Crystals that contain sodium and their Debye temperature and density

The following table collects calculated values of the Debye temperature and density for 7 crystals that contain sodium. Each value was obtained with PBE, as implemented in SIESTA.

```
crystal,structure,elastic Debye temperature (K),density (g/cm³)
Na3LiH4,Pm-3m,581.66,1.3
NaPF6,Fm-3m,331.12,2.3
NaSnP,P6_3mc,242.79,3.6
Cs2NaGaF6,Fm-3m,263.98,4.6
Na4PtRuSb4,C2/m,175.13,5.6
Na2LaLuO4,I-4m2,390.56,5.9
NaLiTa2O4,P-3m1,504.47,9.0
```

The density ranges from 1.3 g/cm³ for Na3LiH4 to 9.0 g/cm³ for NaLiTa2O4. No clear trend connects the density with the Debye temperature here.